We calculated the density, formation energy and mean nearest-neighbour distance of 12 crystals that contain tantalum with rev-vdW-DF2, using CP2K, and collected the results in the table below. The mean atomic mass is set by the formula alone, not by the calculations.

<table>
<tr><th>crystal</th><th>density (g/cm³)</th><th>mean atomic mass (u)</th><th>formation energy (eV/atom)</th><th>mean nearest-neighbour distance (Å)</th></tr>
<tr><td>TaW2Mo (F-43m)</td><td>16.5</td><td>161.1</td><td>-0.1107</td><td>2.762</td></tr>
<tr><td>TaRh3 (Cu3Au type)</td><td>13.9</td><td>122.4</td><td>-0.6297</td><td>2.742</td></tr>
<tr><td>YTaSe4 (P-6m2)</td><td>6.5</td><td>97.6</td><td>-0.9145</td><td>2.741</td></tr>
<tr><td>TaInSe4 (P-6m2)</td><td>7.0</td><td>101.9</td><td>-0.4164</td><td>2.701</td></tr>
<tr><td>Hf2TaSi2Ge4 (C222)</td><td>9.7</td><td>98.3</td><td>-0.3847</td><td>2.684</td></tr>
<tr><td>TaSiAs (P4/nmm)</td><td>9.6</td><td>94.7</td><td>-0.4833</td><td>2.620</td></tr>
<tr><td>TaPtSe4 (P2/m)</td><td>8.3</td><td>115.3</td><td>-0.4775</td><td>2.576</td></tr>
<tr><td>TaNbAg2S6 (Pmc2_1)</td><td>5.1</td><td>68.2</td><td>-0.7761</td><td>2.394</td></tr>
<tr><td>Hf2TaNb2C5 (C2/m)</td><td>11.3</td><td>78.4</td><td>-0.9026</td><td>2.244</td></tr>
<tr><td>Ta3NbC4 (Cmmm)</td><td>12.8</td><td>85.5</td><td>-0.7329</td><td>2.217</td></tr>
<tr><td>Ta3NbC2 (C2/m)</td><td>13.2</td><td>110.0</td><td>-0.6701</td><td>2.186</td></tr>
<tr><td>TiTaVC3 (Imm2)</td><td>8.7</td><td>52.6</td><td>-0.7698</td><td>2.135</td></tr>
</table>

On the whole, the formation energy and the mean atomic mass rise together, though not in every case. Hf2TaSi2Ge4 and TaRh3 are an exception. Hf2TaSi2Ge4 has a higher formation energy than TaRh3 (-0.3847 eV/atom and -0.6297 eV/atom), but a lower mean atomic mass (98.3 u and 122.4 u).

Another exception is TiTaVC3 compared with YTaSe4. Its formation energy is higher, -0.7698 eV/atom against -0.9145 eV/atom. Its mean atomic mass, at 52.6 u, is nonetheless lower than that of YTaSe4, at 97.6 u. By formation energy, TaW2Mo comes out on top with -0.1107 eV/atom and YTaSe4 at the bottom with -0.9145 eV/atom.